A table of density, lattice parameter a and band gap for crystals of space group I4/mmm that contain nitrogen

For 7 crystals of space group I4/mmm that contain nitrogen, the density, lattice parameter a and band gap were computed with LDA in CP2K, and the results appear in the table.

```
crystal     density (g/cm³)  a (Å)  band gap (eV)
La3Ni2B2N3            7.356  3.705            0.0
YSc2GaN4              5.538  4.565            0.4
YSc2N3                5.094  3.245            0.0
Al2GaN3               5.406  2.883            2.5
YSc2InN4              5.994  4.603            0.5
Sc3AlN4               4.397  4.369            0.2
Zr2N2O                4.379  3.956            1.5
```

In this table, the lattice parameter a and the density showed no clear relation to each other.

As is typical for LDA, the calculated band gaps tended to fall below measured values.